For 14 crystals that contain aluminium, mean nearest-neighbour distance and elastic constant C33 were calculated with PET-OMat-S in UPET 0.3.1, and the table gives the results.

```
crystal,structure,mean nearest-neighbour distance (Å),C33 (GPa)
Al3Fe3S4O4,R3m,2.042,199.2
AlGa2In3P6,P31m,2.432,146.3
Ti2AlNi2P,R3m,2.395,258.8
AlGa2N3,P-3m1,2.092,507.1
AlBAsN,P3m1,1.810,309.5
Al2GaBSbAs5,R3m,2.397,99.0
TiAl5Co,P4/mmm,2.531,203.8
Ti2Al3AgRu4,P4mm,2.611,164.0
AlGaInSb3,P6_3mc,2.728,91.3
Al2Ni5Cu,I4/mmm,2.508,232.4
AlWN2,P3m1,1.910,495.6
Al2In3P5,R3m,2.453,133.5
Al2GaSbP2,P3m1,2.427,135.2
AlIn6Sb4P3,R3m,2.665,87.8
```

- AlGaInSb3 has the largest mean nearest-neighbour distance in the table, 2.728 Å. The smallest belongs to AlBAsN, with 1.810 Å.
- Broadly, elastic constant C33 falls as mean nearest-neighbour distance rises.
- An exception is TiAl5Co. Its mean nearest-neighbour distance, 2.531 Å, is larger than that of Al2GaBSbAs5, 2.397 Å, but its elastic constant C33, 203.8 GPa, is higher than the 99.0 GPa of Al2GaBSbAs5.
- Ti2Al3AgRu4 and Al2In3P5 are also an exception: Ti2Al3AgRu4 has the larger mean nearest-neighbour distance (2.611 Å against 2.453 Å), yet its elastic constant C33 is higher (164.0 GPa against 133.5 GPa).

Not all of these crystals are necessarily possible to make, which these calculations cannot show, and some exist only on paper.